**Table of volume per atom and density for crystals of two elements**

We ran r2SCAN+SOC calculations in VASP 6.6.1 on 18 crystals of two elements, and the table shows the resulting volume per atom and density. The mean atomic mass is not a result of the calculations but follows directly from the chemical formula.

| crystal | structure | volume per atom (Å³) | mean atomic mass (u) | density (g/cm³) |
|---|---|---|---|---|
| Mg2Si | antifluorite | 21.1 | 26 | 2.01 |
| SiSn | wurtzite | 27.3 | 73 | 4.46 |
| NbSe | NiAs type | 18.0 | 86 | 7.91 |
| BP | zinc blende | 11.6 | 21 | 2.98 |
| InN | rock salt | 12.7 | 64 | 8.44 |
| LiCl | rock salt | 16.7 | 21 | 2.11 |
| AgBr | rock salt | 24.2 | 94 | 6.45 |
| NbS | NiAs type | 15.8 | 62 | 6.56 |
| InAs | wurtzite | 28.5 | 95 | 5.53 |
| YBi | rock salt | 31.5 | 149 | 7.86 |
| NaBr | rock salt | 26.1 | 51 | 3.27 |
| MgO | wurtzite | 11.7 | 20 | 2.85 |
| InSb | wurtzite | 35.3 | 118 | 5.57 |
| Li3Cd | Fm-3m | 18.3 | 33 | 3.02 |
| ScF3 | ReO3 type | 16.5 | 25 | 2.56 |
| HfO2 | fluorite | 10.6 | 70 | 10.97 |
| TiN | rock salt | 9.5 | 31 | 5.39 |
| YSe | rock salt | 23.9 | 84 | 5.84 |

The density ranges from 2.01 g/cm³ for Mg2Si up to 10.97 g/cm³ for HfO2. Sorting the table by density shows the mean atomic mass mostly rising with it, so crystals with a higher density usually have a higher mean atomic mass.

The tendency does not hold for InN and InAs. Although the density of InN is higher (8.44 g/cm³ against 5.53 g/cm³), its mean atomic mass is lower than that of InAs (64 u against 95 u). The atoms of InAs weigh more on average than those of InN, yet InAs is less dense. This is because each atom occupies 28.5 Å³, against 12.7 Å³ in InN, and density is mean atomic mass over volume per atom. NbSe and YBi have nearly the same density, 7.91 g/cm³ and 7.86 g/cm³, yet their mean atomic mass differs clearly, at 86 u and 149 u.